Crystals of the CsCl type and their Fermi velocity, formation energy and mean nearest-neighbour distance

Here we look at 7 crystals of the CsCl type. For each one, r2SCAN calculations in GPAW 26.7.0 gave the Fermi velocity, formation energy and mean nearest-neighbour distance shown in the table.

| crystal | mean Fermi velocity (×10⁵ m/s) | formation energy (eV/atom) | mean nearest-neighbour distance (Å) |
|---|---|---|---|
| IrPb | 3.9 | 0.58 | 2.91 |
| ScZn | 4.2 | −0.43 | 2.89 |
| BiSb | 13.1 | 0.29 | 3.36 |
| RuMo | 4.9 | 0.32 | 2.69 |
| PbSe | 4.4 | −0.41 | 3.26 |
| NbPt | 4.5 | −0.30 | 2.80 |
| YAs | 4.1 | −1.26 | 3.09 |

The mean nearest-neighbour distance does not follow the formation energy in any clear way here.